Point defects in crystals that contain nitrogen compared by maximum gap near the Fermi level, change in volume per atom and distance to the site's neighbours

This covers 10 point defects in crystals that contain nitrogen. The maximum gap near the Fermi level, change in volume per atom and distance to the site's neighbours in the table were all obtained from r2SCAN+rVV10 calculations in the unnamed plane-wave code.

```
crystal    crystal structure                      defect  max. gap near the Fermi level (eV)  change in volume (%)  mean distance to neighbours (Å)
AlB2PN2                   Cm                     8.33% O                               0.675                  -2.8                           1.4199
AlGaIn2N4                 Cm                    16.7% Si                               1.093                  -0.5                           1.7853
BN                     P-6m2                    3.12% Au                               2.562                   3.2                           1.8539
Ag3SeNO3                 R3c   I-doped, cell of 32 atoms                               0.959                   2.1                           1.9253
Si3N4                 P6_3/m  Pt-doped, cell of 42 atoms                               2.251                   1.4                           1.9989
SiN2                    Pa-3  Se-doped, cell of 48 atoms                               2.504                   2.6                           2.0669
Al2In3N5                 R3m  Sn-doped, cell of 40 atoms                               0.481                   0.4                           2.0725
GaN                 wurtzite  Te-doped, cell of 36 atoms                               0.840                   3.2                           2.2537
ZnAlNO                Pmc2_1  As-doped, cell of 32 atoms                               0.813                   5.0                           2.3110
ZnGaNO                Pca2_1  Se-doped, cell of 32 atoms                               1.533                   5.6                           2.3691
```

The largest distance to the site's neighbours here belongs to Se-doped ZnGaNO, at 2.3691 Å. The smallest distance to the site's neighbours belongs to AlB2PN2 with 8.33% O, at 1.4199 Å. Broadly, the crystals with a larger distance to the site's neighbours are the ones with a larger change in volume per atom, though there are exceptions. It doesn't hold for Sn-doped Al2In3N5 and BN with 3.12% Au. With 2.0725 Å against 1.8539 Å, Sn-doped Al2In3N5 has the larger distance to the site's neighbours of the two, yet its change in volume per atom (0.4 %) is smaller than that of BN with 3.12% Au (3.2 %). The mean distance to the site's neighbours is 2.2018 Å among the 3 crystals that contain oxygen and 1.9216 Å among the remaining ones.